## Screening crystals that contain antimony by volume per atom and formation energy

The volume per atom and formation energy shown below for 11 crystals that contain antimony were calculated with PBEsol, with every run done in VASP.

| crystal | structure | volume per atom (Å³) | formation energy (eV/atom) |
|---|---|---|---|
| Zn2SnPbSb2As2 | Ama2 | 28.6 | 0.013 |
| AlGaIn2Sb4 | Cm | 31.8 | -0.084 |
| K3Au3Sb2 | R-3m | 29.5 | -0.415 |
| Al3BSb4 | P-43m | 26.2 | 0.120 |
| Al4B4Sb2As5P | P1 | 18.7 | 0.037 |
| Ga6Sb2As3P | Cm | 20.2 | -0.013 |
| Li3SbS3 | R-3 | 19.5 | -0.942 |
| RhIrSb2Se2 | P2_1 | 19.6 | -0.544 |
| SrHfBiSb | R3m | 29.8 | -0.636 |
| InAu3Sb2 | I4/mmm | 22.5 | -0.089 |
| Ga2In4Sb3P3 | Cm | 27.7 | -0.124 |

Across the table, the volume per atom does not follow the formation energy in any obvious way. Al3BSb4 has the highest formation energy in the set, at 0.120 eV/atom, while the lowest formation energy belongs to Li3SbS3, at -0.942 eV/atom. For the other crystals the mean formation energy is -0.344 eV/atom, whereas the 3 crystals that contain aluminium average 0.024 eV/atom.